This table holds calculated volumes per atom for 12 crystals of three elements. The calculations used GFN1-xTB as implemented in tblite. Mean atomic mass is taken from the formula, not from the calculations.

| crystal | structure | mean atomic mass (u) | volume per atom (Å³) |
|---|---|---|---|
| B8PN7 | Pm | 13 | 6.631 |
| ZrTi4N5 | C2/m | 35 | 9.329 |
| Ti4CN3 | R-3m | 31 | 9.357 |
| Ti3CN2 | C2/c | 31 | 9.424 |
| Ti2CN | Pmmm | 30 | 9.536 |
| Si6SnC9 | P3m1 | 25 | 10.816 |
| Al5GaP6 | Pm | 33 | 21.585 |
| Al5SbP4 | I-4 | 38 | 21.856 |
| GaAlAs2 | P-4m2 | 62 | 22.805 |
| ZrTi3Se8 | P-4m2 | 72 | 22.974 |
| Si3Ge3Sn2 | P2_1 | 67 | 25.033 |
| SiGe3Sn4 | Pm | 90 | 28.043 |

Range of the volume per atom: from 6.631 Å³ for B8PN7 to 28.043 Å³ for SiGe3Sn4. A larger volume per atom mostly goes with a higher mean atomic mass in this table. One case against the trend: for Si6SnC9 the volume per atom is 10.816 Å³ and the mean atomic mass is 25 u, for ZrTi4N5 the volume per atom is 9.329 Å³ and the mean atomic mass is 35 u. The larger volume per atom here comes with the lower mean atomic mass. Averaged over the 5 crystals that contain nitrogen, the volume per atom is 8.855 Å³. Averaged over the others, it is 21.873 Å³.